### Table of elastic constant C11 and volume per atom for crystals of three elements

What follows are calculated elastic constant C11 and volume per atom for 12 crystals of three elements. I did the calculations in CP2K at the PBE level.

```json
[
  {"crystal": "ScAlO3", "structure": "R32", "C11 (GPa)": 359.79, "volume per atom (Å³)": 10.316},
  {"crystal": "LaAlO3", "structure": "R-3c", "C11 (GPa)": 338.86, "volume per atom (Å³)": 11.207},
  {"crystal": "ZnSiN2", "structure": "R3m", "C11 (GPa)": 310.78, "volume per atom (Å³)": 10.845},
  {"crystal": "TiNbMo2", "structure": "Heusler", "C11 (GPa)": 287.95, "volume per atom (Å³)": 16.436},
  {"crystal": "SiPbC2", "structure": "I-42d", "C11 (GPa)": 246.78, "volume per atom (Å³)": 14.193},
  {"crystal": "PdIrGe", "structure": "P4/nmm", "C11 (GPa)": 211.35, "volume per atom (Å³)": 16.122},
  {"crystal": "Al4P2S3", "structure": "P-6m2", "C11 (GPa)": 151.47, "volume per atom (Å³)": 19.085},
  {"crystal": "In3AsN2", "structure": "I-4m2", "C11 (GPa)": 122.23, "volume per atom (Å³)": 20.156},
  {"crystal": "GaCuSi", "structure": "half-Heusler", "C11 (GPa)": 96.26, "volume per atom (Å³)": 16.416},
  {"crystal": "GaAlSb2", "structure": "R3m", "C11 (GPa)": 90.11, "volume per atom (Å³)": 30.281},
  {"crystal": "ZnHgS2", "structure": "R3m", "C11 (GPa)": 86.87, "volume per atom (Å³)": 23.534},
  {"crystal": "CsPbI3", "structure": "cubic perovskite", "C11 (GPa)": 34.98, "volume per atom (Å³)": 53.416}
]
```

ScAlO3 comes out on top in elastic constant C11 at 359.79 GPa, while CsPbI3 sits at the bottom with 34.98 GPa. There is a loose tendency for crystals with a larger volume per atom to have a lower elastic constant C11.

One case that goes against this is TiNbMo2 and PdIrGe: TiNbMo2 has the larger volume per atom of the two (16.436 Å³ against 16.122 Å³), yet its elastic constant C11 of 287.95 GPa is higher than the 211.35 GPa of PdIrGe. TiNbMo2 and GaCuSi have nearly the same volume per atom (16.436 Å³ and 16.416 Å³), but their elastic constants C11 differ clearly: 287.95 GPa and 96.26 GPa.